The density and mean nearest-neighbour distance of crystals of two elements

For 8 crystals of two elements, the density and mean nearest-neighbour distance were calculated with r2SCAN using GPAW, and the results are collected in the following table. The mean atomic mass listed in the table is obtained from the formula, not from the calculations.

| crystal | mean atomic mass (u) | density (g/cm³) | mean nearest-neighbour distance (Å) |
|---|---|---|---|
| OsAs2 (Pnnm) | 113 | 11.07 | 2.452 |
| AlCu (R-3m) | 45 | 5.61 | 2.593 |
| RhRu (P-3m1) | 102 | 12.30 | 2.648 |
| VCl (rock salt) | 43 | 3.75 | 2.675 |
| TiAl3 (C2/m) | 32 | 3.29 | 2.766 |
| In2Pt (antifluorite) | 142 | 10.76 | 2.771 |
| ZrIr (CsCl type) | 142 | 13.16 | 2.853 |
| BaSe (rock salt) | 108 | 4.87 | 3.330 |

In these crystals, a higher density generally goes along with a higher mean atomic mass. The trend does not hold for every pair. For RhRu the density is 12.30 g/cm³, higher than the 10.76 g/cm³ of In2Pt, but the mean atomic mass of RhRu is 102 u, which is lower than the 142 u found for In2Pt. The heavier atoms of In2Pt would by themselves make it denser than RhRu. They are, however, spread over more room (21.840 Å³ per atom against 13.765 Å³), and this more than compensates, so that In2Pt ends up with the lower density. The two ends of the range in density are marked by ZrIr, with 13.16 g/cm³, and by TiAl3, with 3.29 g/cm³.